This table gives calculated values of mean nearest-neighbour distance and formation energy for 19 crystals that contain cadmium. The calculations were done with PET-OMat-S in UPET.

```
crystal                mean nearest-neighbour distance (Å)  formation energy (eV/atom)
Mg4CdS5 (P3m1)                                       2.477                       −1.27
MgCdS2 (R3m)                                         2.494                       −1.03
Sr2CdP2 (Ibam)                                       2.847                       −0.84
Zn3CdS4 (P3m1)                                       2.378                       −0.75
BaCd3Se4 (Pm-3m)                                     3.035                       −0.70
ZnCd3Se2S2 (Fmm2)                                    2.487                       −0.66
ZnCd7S8 (P3m1)                                       2.529                       −0.66
Cd5SnSe4S2 (P3m1)                                    2.661                       −0.55
Zn6CdTe4Se3 (R3m)                                    2.582                       −0.53
MgCdCu4Sn2S8 (P-42m)                                 2.365                       −0.52
Cd3Te2Se (Cm)                                        2.764                       −0.51
Cd2SeS (P4/nmm)                                      2.738                       −0.49
ZnCdTe2 (P6_3mc)                                     2.727                       −0.45
CdSnSeS (P3m1)                                       2.856                       −0.45
CdSn2Pb3Te3Se3 (Amm2)                                3.007                       −0.40
Cd2AsBr (P-6m2)                                      2.899                       −0.27
CdCu2S2 (I4/mmm)                                     2.522                       −0.12
CdHgC2S6 (R-3)                                       1.923                        0.15
CdGeN2 (P3m1)                                        1.945                        0.28
```

In this table, the mean nearest-neighbour distance and the formation energy show no clear relation to each other.